### Mean nearest-neighbour distance, net spin moment per atom and density computed for crystals of space group R3m

9 crystals of space group R3m were calculated with PBEsol in the unnamed plane-wave code. The table gives their mean nearest-neighbour distance, net spin moment per atom and density. Mean atomic mass comes from the formula, not from the calculations.

| crystal | mean atomic mass (u) | mean nearest-neighbour distance (Å) | net moment per atom (μB) | density (g/cm³) |
|---|---|---|---|---|
| CrCdSeS | 68.9 | 2.563 | 0.00 | 6.1 |
| MnFeSeS | 55.5 | 2.337 | 1.24 | 6.4 |
| MnZn4Sn | 72.5 | 2.661 | 0.00 | 7.7 |
| Fe4CoNi3 | 57.3 | 2.465 | 1.63 | 8.8 |
| MnAg4Sn | 100.9 | 2.844 | 0.00 | 9.1 |
| TiTaCo8Cu2 | 68.9 | 2.422 | 0.51 | 10.0 |
| Ni3Ag4Rh | 88.8 | 2.601 | 0.20 | 10.6 |
| Co2Cu4Pt | 81.0 | 2.508 | 0.50 | 11.3 |
| Ta2Co7Mo4 | 89.1 | 2.455 | 0.04 | 11.8 |

- As a rule, the entries with larger net spin moments per atom show smaller mean nearest-neighbour distances.
- Fe4CoNi3 and TiTaCo8Cu2 go against this: Fe4CoNi3 has the larger net spin moment per atom (1.63 μB against 0.51 μB), yet its mean nearest-neighbour distance is larger, 2.465 Å against 2.422 Å.
- Of all entries, MnAg4Sn reaches the largest mean nearest-neighbour distance (2.844 Å), while MnFeSeS has the smallest (2.337 Å).

Not all of these crystals need be possible to make. Calculations like these cannot tell, and some of the crystals exist only on paper.